### Calculated Debye temperature and lattice parameter c of crystals of space group I-42m

We start with a table of 12 crystals of space group I-42m. Its columns show the Debye temperature and lattice parameter c, each calculated with VASP at the r2SCAN level.

```
crystal	elastic Debye temperature (K)	c (Å)
Si7C	740.4	10.242
Ga4AsP3	422.6	10.999
GaAgHg2S4	194.6	11.144
Ga2CdSiAs4	326.3	11.193
TiCdCu2Se4	210.2	11.207
Ga2CdGeAs4	306.8	11.368
Ga2CdSnAs4	282.2	11.788
Cu2HgSiTe4	212.3	11.844
Ga2CdPbAs4	252.4	12.016
In4GeP2Te	245.1	12.348
Ca2InAgSe4	132.3	12.374
In4GeBi2Te	172.8	13.198
```

The highest Debye temperature in this table is that of Si7C, 740.4 K, while the lowest is that of Ca2InAgSe4, 132.3 K. Broadly speaking, where the Debye temperature is higher, the lattice parameter c is smaller. Not every pair follows this. The lattice parameter c of Ga2CdSnAs4 (11.788 Å) is larger than that of GaAgHg2S4 (11.144 Å), even though Ga2CdSnAs4 has a higher Debye temperature, 282.2 K against 194.6 K. Comparing Ga2CdPbAs4 with TiCdCu2Se4 gives another counter-example. Of the two, Ga2CdPbAs4 has the higher Debye temperature, 252.4 K rather than 210.2 K, and yet the lattice parameter c of Ga2CdPbAs4, 12.016 Å, is larger than the 11.207 Å found for TiCdCu2Se4.